In this table you will find 6 point defects in crystals that contain nickel. I computed their maximum atomic spin moment and density of states near the Fermi level with HSE06, running the unnamed code.

```
crystal    crystal structure                      defect  max. spin moment of an atom (μB)  DOS within 0.4 eV of the Fermi level (states/eV per atom)
AlNi3             Cu3Au type                      25% Ge                              0.56                                                       0.23
InNi3             Cu3Au type  Ga-doped, cell of 32 atoms                              0.60                                                       0.32
Ni                       fcc  Mg-doped, cell of 27 atoms                              0.99                                                       0.25
InNi               CsCl type                      25% Co                              1.85                                                       0.24
NiPdGe                P4/nmm                      25% Fe                              2.70                                                       0.22
In2Ni3Se2               R-3m  Fe-doped, cell of 28 atoms                              3.06                                                       0.21
```

I find the highest density of states near the Fermi level for Ga-doped InNi3, at 0.32 states/eV per atom, and the lowest for Fe-doped In2Ni3Se2, at 0.21 states/eV per atom. As a rough rule, the higher the density of states near the Fermi level, the smaller the maximum atomic spin moment, with some exceptions. I would point to Mg-doped Ni and AlNi3 with 25% Ge as a case that goes against this. Although Mg-doped Ni has the higher density of states near the Fermi level (0.25 states/eV per atom, compared with 0.23 states/eV per atom), its maximum atomic spin moment (0.99 μB) is larger than that of AlNi3 with 25% Ge (0.56 μB).